**Densities of states at the Fermi level of crystals that contain sulfur**

The densities of states at the Fermi level of 10 crystals that contain sulfur were calculated with LDA in Quantum ESPRESSO, and the results are collected in the following table. We start from structures that had already been relaxed with PBE+D3(BJ). Note that the column for the mean atomic mass comes from the formula alone and not from the calculations.

| crystal | structure | DOS at the Fermi level (states/eV per atom) | mean atomic mass (u) |
|---|---|---|---|
| HfSnSe2S2 | P2/m | 0.19 | 87 |
| ZrSn2Te3SeS2 | P3m1 | 0.31 | 95 |
| TiSeS | P-3m1 | 0.34 | 53 |
| CdGeS2 | I4/mcm | 0.35 | 62 |
| PtSn2Te3SeS2 | P3m1 | 0.36 | 106 |
| SnSeS | P-3m1 | 0.47 | 77 |
| Ti2TeSe2S | P3m1 | 0.51 | 69 |
| GeSn2Te3SeS2 | P3m1 | 0.52 | 93 |
| VSn2Te3SeS2 | P3m1 | 0.68 | 90 |
| VSeS | P-3m1 | 0.83 | 54 |

If we compare the mean atomic mass with the density of states at the Fermi level, no clear pattern emerges from these crystals. A similar mean atomic mass does not guarantee a similar density of states at the Fermi level. For TiSeS and VSeS the mean atomic mass is 53 u and 54 u, but the density of states at the Fermi level is 0.34 states/eV per atom and 0.83 states/eV per atom.